## Crystals that contain sulfur: effective electron mass, effective hole mass and band gap

Calculations with r2SCAN in VASP supply the effective electron mass, effective hole mass and band gap of the 15 crystals that contain sulfur shown below. All structures used here were first relaxed with PBE. The column of mean atomic mass is derived from the chemical formulae rather than from the calculations.

| crystal | structure | electron mass (mₑ) | hole mass (mₑ) | band gap (eV) | mean atomic mass (u) |
|---|---|---|---|---|---|
| Cd3HgSeS3 | Pm | 0.1 | 0.27 | 0.84 | 89.12 |
| Pb5Te4S | I4/mmm | 0.2 | 0.14 | 0.72 | 157.85 |
| TiSn3S8 | R-3m | 0.6 | 0.98 | 0.81 | 55.04 |
| Mg3Cd3SeS5 | P3m1 | 0.2 | 0.61 | 2.11 | 54.12 |
| MgZn4S5 | R3m | 0.2 | 0.52 | 2.70 | 44.61 |
| Zr3PtS8 | R-3m | 0.4 | 0.69 | 0.67 | 60.44 |
| Zn4TeSeS2 | P1 | 0.2 | 0.31 | 1.28 | 66.53 |
| Cd10TeSe8S | C222 | 0.1 | 0.23 | 0.96 | 95.78 |
| CaS | rock salt | 0.4 | 0.53 | 2.82 | 36.07 |
| SnAs2S4 | Pnma | 0.3 | 1.50 | 0.85 | 56.68 |
| Al2CS | R3m | 0.3 | 0.49 | 1.24 | 24.51 |
| LiAgSO4 | P6_3 | 0.6 | 5.39 | 3.19 | 30.12 |
| Tl3S3N | R3m | 0.6 | 0.73 | 0.41 | 103.33 |
| NaCrTeS4 | P2/m | 0.4 | 1.48 | 0.95 | 47.26 |
| CdPbS2 | R3m | 0.7 | 0.99 | 1.37 | 95.93 |

The effective hole mass ranges from 0.14 mₑ for Pb5Te4S to 5.39 mₑ for LiAgSO4. Crystals with a larger effective electron mass tend, on the whole, to have a larger effective hole mass as well. An exception is found in Tl3S3N and SnAs2S4. The effective electron mass of Tl3S3N is larger (0.6 mₑ against 0.3 mₑ), but its effective hole mass, at 0.73 mₑ, is smaller than that of SnAs2S4, at 1.50 mₑ.